Worked example: the minimum direct gaps of crystals of three elements

The following table gives calculated values for the minimum direct gaps of 18 crystals of three elements. The calculations were carried out in GPAW with PBE0@PBE. Before these calculations were made, the structures were relaxed with PBEsol. The mean atomic mass given in the table is not a result of the calculations. It follows directly from the chemical formula.

| crystal | structure | minimum direct gap (eV) | mean atomic mass (u) |
|---|---|---|---|
| LaSb3O9 | C222_1 | 4.102 | 49.9 |
| K3BrCl2 | I4/mmm | 6.774 | 44.7 |
| Ca2OsH6 | Fm-3m | 4.861 | 30.7 |
| NaLiS | P4/nmm | 4.917 | 20.7 |
| Ca2PbO4 | Pbam | 3.727 | 50.2 |
| SrHfO3 | I4/mcm | 6.726 | 62.8 |
| Si3SnC4 | P-43m | 3.155 | 31.4 |
| Ga3AsN4 | P3m1 | 1.791 | 42.5 |
| Ga2CdO4 | spinel | 4.007 | 45.1 |
| GaBiS3 | R3c | 2.189 | 75.0 |
| CdSO4 | Pmn2_1 | 6.286 | 34.7 |
| Ca3AsF3 | Pm-3m | 3.978 | 36.0 |
| Al4AsP3 | Cm | 3.070 | 34.5 |
| Lu2Si2O7 | C2/m | 7.423 | 47.1 |
| HfZnO3 | R3c | 6.217 | 58.4 |
| NaNF6 | Fm-3m | 5.162 | 18.9 |
| Al7InN8 | Cm | 4.580 | 26.0 |
| Cs2SiF6 | Fm-3m | 10.233 | 45.3 |

Of the crystals in the table, Cs2SiF6 has the largest minimum direct gap, 10.233 eV, and Ga3AsN4 has the smallest, 1.791 eV. If we compare mean atomic mass and minimum direct gap, no consistent pattern emerges in this set. If we separate the 3 crystals that contain gallium from the rest, we find an average minimum direct gap of 2.662 eV for this group and 5.414 eV for the remaining crystals.